Calculated values of degree of spin polarisation near the Fermi level and density of states near the Fermi level follow for 9 crystals of space group P4/nmm. Method: PBEsol. Program: FLEUR MaX-R8.1. The input structures had already been relaxed using PBE. The calculations do not give the mean atomic mass. The formula fixes it.

\begin{tabular}{lrrr}
\hline
crystal & mean atomic mass (u) & degree of spin polarisation (\%) & DOS within 0.2 eV of the Fermi level (states/eV per atom) \\
\hline
TaMnP & 89 & 1.03 & 0.548 \\
LaMnSbO & 83 & 11.12 & 0.662 \\
CaMnBi2 & 128 & 18.36 & 0.675 \\
VMnP & 46 & 28.12 & 0.795 \\
LaCrSbO & 82 & 30.70 & 0.456 \\
Fe2Sb & 78 & 31.77 & 0.819 \\
Fe2P & 48 & 57.50 & 0.984 \\
Fe2As & 62 & 71.75 & 0.939 \\
CrBrCl & 56 & 100.00 & 1.389 \\
\hline
\end{tabular}

CrBrCl has the highest degree of spin polarisation near the Fermi level in the table, at 100.00 %. TaMnP has the lowest, at 1.03 %. Sorting by density of states near the Fermi level roughly sorts by degree of spin polarisation near the Fermi level too. A higher density of states near the Fermi level mostly means a higher degree of spin polarisation near the Fermi level. The trend fails for LaMnSbO and LaCrSbO. Of the two, LaMnSbO has the higher density of states near the Fermi level, at 0.662 states/eV per atom against 0.456 states/eV per atom. Yet its degree of spin polarisation near the Fermi level of 11.12 % is lower than the 30.70 % of LaCrSbO. Moving down the group in Fe2P 57.50 %, Fe2As 71.75 %, Fe2Sb 31.77 %, the degree of spin polarisation near the Fermi level shows no steady trend.